## Elemental crystals: density and volume per atom

VASP was used with vdW-DF-cx for all entries. The table holds density and volume per atom. It covers 15 elemental crystals.

```
crystal	structure	density (g/cm³)	volume per atom (Å³)
Ca	bcc	1.6	41.0
Si	P6/mmm	3.1	15.0
Rh	fcc	12.6	13.6
C	Pm-3m	3.3	6.1
Te	R-3m	6.7	31.5
Sn	bcc	7.5	26.3
W	fcc	19.0	16.1
Lu	bcc	10.4	28.0
Sn	diamond	5.6	35.2
Ru	hcp	12.5	13.4
Mo	bcc	10.3	15.4
In	bcc	7.3	26.2
C	P6_3/mmc	3.5	5.7
Mg	bcc	1.8	22.7
Cd	bcc	8.7	21.6
```

Ca has the largest volume per atom in the table, at 41.0 Å³. C (P6_3/mmc) has the smallest, at 5.7 Å³. Sort the crystals by density. The volume per atom then shows no clear order. Density is the mean atomic mass divided by the volume per atom. With mass in u and volume in Å³, multiply by 1.6605 to get g/cm³.